## Elastic constant C33, Fermi velocity and basal-plane product of resistivity and mean free path of crystals that contain palladium

Here we look at 8 crystals that contain palladium. The table shows their elastic constant C33, Fermi velocity and basal-plane product of resistivity and mean free path. We calculated these values with PBEsol, using the unnamed plane-wave code.

| crystal | C33 (GPa) | mean Fermi velocity (×10⁵ m/s) | basal-plane product of resistivity and mean free path (×10⁻¹⁶ Ω m²) |
|---|---|---|---|
| CuPd3 (I4/mmm) | 241.3 | 2.41 | 6.713 |
| Pd3Mo (I4/mmm) | 343.0 | 3.76 | 7.733 |
| CuPdSn2 (P-3m1) | 170.9 | 10.11 | 9.372 |
| InCuPd2 (P3m1) | 253.9 | 5.50 | 9.409 |
| InAuPdGe (P3m1) | 122.1 | 8.35 | 9.538 |
| AuPd2Sn (P3m1) | 205.5 | 5.25 | 9.995 |
| TaPd2 (I4/mmm) | 391.5 | 4.08 | 13.948 |
| PdPtGe (I-4m2) | 198.7 | 9.79 | 17.598 |

The Fermi velocity and the elastic constant C33 tend to move in opposite directions. Where the Fermi velocity is higher, the elastic constant C33 is usually lower. A few crystals may not follow this. Here is one exception. The Fermi velocity of TaPd2 is 4.08 ×10⁵ m/s, and that of CuPd3 is 2.41 ×10⁵ m/s. So TaPd2 has the higher Fermi velocity. But the elastic constant C33 of TaPd2 is higher: 391.5 GPa, compared with 241.3 GPa for CuPd3. Let us start with the elastic constant C33. TaPd2 has the highest elastic constant C33 in the table, at 391.5 GPa. InAuPdGe has the lowest, at 122.1 GPa.